## Table of surface energy and work function for films with (010) faces

We calculated the surface energy and work function of 18 films with (010) faces with PBEsol, using GPAW, and the results are given below.

```
crystal	crystal structure	film	surface energy (J/m²)	work function (eV)
TiVSi4(010)	Amm2	8.6 Å	1.976	4.511
TiSi(010)	Cmmm	12.4 Å	1.361	3.647
Ni2SiGe(010)	P2_1/m	6.8 Å	1.919	4.781
HfTi2N3(010)	C2/c	4.6 Å	3.090	3.331
CdAuSn8(010)	C222	17.7 Å	0.491	4.057
BaScGa8(010)	C2/m	6.9 Å	0.669	3.920
Al2CdSnSb4(010)	Cm	6.7 Å	0.530	4.927
Hf4CN(010)	Cmmm	7.5 Å	2.365	3.470
InSn(010)	C2/m	8.2 Å	0.503	3.949
PdSi(010)	Pnma	6.8 Å	1.588	4.641
GaNi2Bi(010)	Pmc2_1	18.0 Å	0.829	4.304
Pt2Mo(010)	Immm	7.9 Å	3.120	4.979
NbWO4(010)	Cmmm	3.5 Å	1.443	5.108
TaNb(010)	Cmmm	9.3 Å	2.436	4.732
Zr2HfAl3Ni3(010)	Amm2	5.9 Å	2.368	3.720
TaNbAsP(010)	Imm2	5.1 Å	2.861	4.542
NiCu3(010)	C2/m	7.5 Å	2.095	4.551
ScCoSi(010)	Pnma	5.9 Å	2.306	4.126
```

At the top of the range in work function stood NbWO4(010) with 5.108 eV, and at the bottom HfTi2N3(010) with 3.331 eV. In this set, the surface energy did not follow the work function in any recognisable pattern. CdAuSn8(010) (4.057 eV) and ScCoSi(010) (4.126 eV) were close in work function but far apart in surface energy, at 0.491 J/m² and 2.306 J/m². For the crystals that contain hafnium, 3 in all, the mean work function came to 3.507 eV. The others averaged 4.452 eV.